I ran PBEsol calculations in VASP 6.6.1 for 13 crystals of space group Cmm2, and the table collects the resulting shear modulus and bulk modulus.

```
crystal      shear modulus (GPa)  bulk modulus (GPa)
Ba2TeS5                    28.54                40.9
Zn3SnSe2S2                 18.13                49.2
Mg3CdI2N2                  18.89                55.5
ZnCd3Te2Se2                16.45                48.7
ZnIn2Se2S2                 21.54                41.1
HfSi2GeO8                 147.88               252.6
Zn3CdSe2S2                 26.32                67.5
TaNbW2                     93.94               254.7
NbCu3Te2S2                 26.32                42.2
Li3TaTe2Se2                 4.54                 9.2
NbAg3Te2S2                 14.12                28.3
Si5Sn2C                    43.60                87.2
SiGeSn2O8                 116.67               217.8
```

The bulk moduli range from 9.2 GPa for Li3TaTe2Se2 up to 254.7 GPa for TaNbW2. The bulk modulus and the shear modulus largely move in step: the higher the one, the higher the other, as a rule. The rule does not hold for Zn3SnSe2S2 compared with Ba2TeS5. Its bulk modulus is higher (49.2 GPa versus 40.9 GPa), but its shear modulus is lower (18.13 GPa versus 28.54 GPa). Keep in mind that calculations of this sort leave open whether all of these crystals can be made, and some exist only on paper.